### Computed values of net spin moment per atom and formation energy for crystals of space group C2/m that contain tellurium

For 6 crystals of space group C2/m that contain tellurium, the net spin moment per atom and formation energy were computed at the PBEsol level with GPAW 26.7.0. The results are collected in the table. Unlike the other values, the mean atomic mass follows from the chemical formula.

```
crystal     net moment per atom (μB)  mean atomic mass (u)  formation energy (eV/atom)
Sr2FeTeO6                      0.200                  45.5                      -1.817
VPt2Te2Se4                     0.176                 112.5                      -0.373
MnPb4Te3S2                     0.500                 133.1                      -0.298
Cr5Te8                         1.095                  98.5                      -0.165
Fe3Te4                         0.520                  96.8                      -0.096
LiFeAgTe2                      0.630                  85.2                       0.113
```

- Of all entries, the net spin moment per atom is largest for Cr5Te8 (1.095 μB) and smallest for VPt2Te2Se4 (0.176 μB).
- Where the net spin moment per atom is larger, the formation energy is, as a rule, higher too.
- This tendency is not followed by Sr2FeTeO6 and VPt2Te2Se4. Although Sr2FeTeO6 has the larger net spin moment per atom (0.200 μB against 0.176 μB), its formation energy is lower (-1.817 eV/atom against -0.373 eV/atom).